## Calculated Debye temperature and volume per atom for crystals that contain palladium

For each of 17 crystals that contain palladium, the Debye temperature and volume per atom were calculated with PET-OMat-S in UPET 0.3.1 and entered in the table below. Whether all of these crystals can actually be made is not established by calculations of this kind, and some exist only as theoretical structures.

| crystal | structure | elastic Debye temperature (K) | volume per atom (Å³) |
|---|---|---|---|
| PdSe | P4_2/mmc | 161.55 | 22.596 |
| Pd4Pt2Ge3 | Amm2 | 229.82 | 15.669 |
| Pd2SiGe | Pmn2_1 | 311.22 | 15.838 |
| Ni2PdRuGe4 | Pm | 312.63 | 14.830 |
| Fe2PdPt | Pmm2 | 323.07 | 13.898 |
| Pd2PtWSi4 | Pm | 334.76 | 15.138 |
| Co2NiPd2Si10 | Immm | 346.59 | 14.137 |
| Fe2NiPd | Pmm2 | 364.14 | 12.584 |
| Ni2Pd2Si3Ge | Pm | 371.52 | 14.047 |
| Fe4CoPd5 | P4/mmm | 381.93 | 13.687 |
| Fe2Co2NiPd3 | P2/m | 398.36 | 12.973 |
| Ni5PdC2 | C2 | 401.57 | 10.443 |
| FeNi4Pd2 | C2/m | 404.21 | 12.118 |
| Co2Ni8PdPt | Pm | 414.49 | 11.672 |
| Fe5Ni2Pd2Pt | P4mm | 427.67 | 12.564 |
| Co2Ni2Pd | R-3m | 442.98 | 11.886 |
| CoNi2PdB4 | Pm | 557.05 | 8.629 |

On the whole, the Debye temperature is lower where the volume per atom is larger. Fe5Ni2Pd2Pt and Ni5PdC2 do not fit the pattern. With 12.564 Å³, Fe5Ni2Pd2Pt has a larger volume per atom than Ni5PdC2 with 10.443 Å³, yet the Debye temperature of Fe5Ni2Pd2Pt (427.67 K) is higher than that of Ni5PdC2 (401.57 K). Averaged over the 11 crystals that contain nickel, the volume per atom is 12.353 Å³, against 16.138 Å³ for the others. PdSe shows the largest volume per atom in the table (22.596 Å³), CoNi2PdB4 the smallest (8.629 Å³).